Table of Fermi velocity and density of states near the Fermi level for crystals with the fcc structure

Calculated Fermi velocity and density of states near the Fermi level are given below for 13 crystals with the fcc structure. All values were obtained with PBE+SOC using Elk 10.4.9. These calculations start from structures that had already been relaxed with PBEsol.

| crystal | mean Fermi velocity (×10⁵ m/s) | DOS within 0.2 eV of the Fermi level (states/eV per atom) |
|---|---|---|
| Ru | 6.860 | 1.1 |
| Rh | 5.985 | 1.3 |
| Gd | 2.087 | 2.7 |
| Ag | 14.151 | 0.3 |
| Ir | 7.440 | 0.9 |
| Sc | 2.690 | 1.9 |
| Ni | 2.897 | 1.6 |
| La | 4.503 | 1.8 |
| Cu | 10.885 | 0.3 |
| Pt | 4.075 | 1.6 |
| Pd | 2.887 | 2.1 |
| Y | 3.701 | 1.5 |
| Au | 12.929 | 0.3 |

There is a broad tendency for the Fermi velocity to fall as the density of states near the Fermi level rises, with some exceptions. The tendency does not hold for La and Y. Although La has a higher density of states near the Fermi level (1.8 states/eV per atom, against 1.5 states/eV per atom for Y), its Fermi velocity of 4.503 ×10⁵ m/s is higher than the 3.701 ×10⁵ m/s of Y.